**Net spin moment per atom and degree of spin polarisation near the Fermi level in a set of crystals that contain scandium**

Listed here are 18 crystals that contain scandium together with their net spin moment per atom and degree of spin polarisation near the Fermi level, each value having been calculated at the r2SCAN level in VASP 6.6.1. The underlying structures are those obtained from an earlier relaxation with PBE.

| crystal | structure | net moment per atom (μB) | degree of spin polarisation (%) |
|---|---|---|---|
| Sc2V2SiGe | P4mm | 0.2 | 28 |
| LaScCrGa6 | F-43m | 0.3 | 7 |
| LiScFe2O4 | P4/mmm | 0.8 | 58 |
| LuScTi2O6 | P-3m1 | 0.1 | 57 |
| ScMnAu2O4 | P-3m1 | 0.5 | 100 |
| ScCo4Si | P-6m2 | 0.9 | 37 |
| KScFe2O4 | P4/mmm | 0.9 | 51 |
| KScRu2O6 | Amm2 | 0.4 | 60 |
| NaScFe2O4 | P4/mmm | 0.9 | 62 |
| ScFe5Sn2C2 | I4/mmm | 1.2 | 45 |
| ScCo2 | cubic Laves | 0.7 | 59 |
| ScCr5Sn2C2 | I4/mmm | 1.3 | 40 |
| ScMn5Sn2C2 | I4/mmm | 1.8 | 30 |
| RbScCuN2 | P-4m2 | 0.2 | 35 |
| Sc2CoRuO6 | C2/m | 0.5 | 25 |
| ScTiO3 | R-3c | 0.2 | 99 |
| ScNi5 | P6/mmm | 0.3 | 54 |
| ScCo3P2 | P6/mmm | 0.0 | 35 |

The extremes of the degree of spin polarisation near the Fermi level in this set are ScMnAu2O4, at 100 %, and LaScCrGa6, at 7 %, the former being the highest and the latter the lowest. The values of the degree of spin polarisation near the Fermi level and the net spin moment per atom vary independently of each other in this table, as far as can be seen. The sequence LiScFe2O4 58 %, NaScFe2O4 62 %, KScFe2O4 51 % shows no steady trend in the degree of spin polarisation near the Fermi level down the group.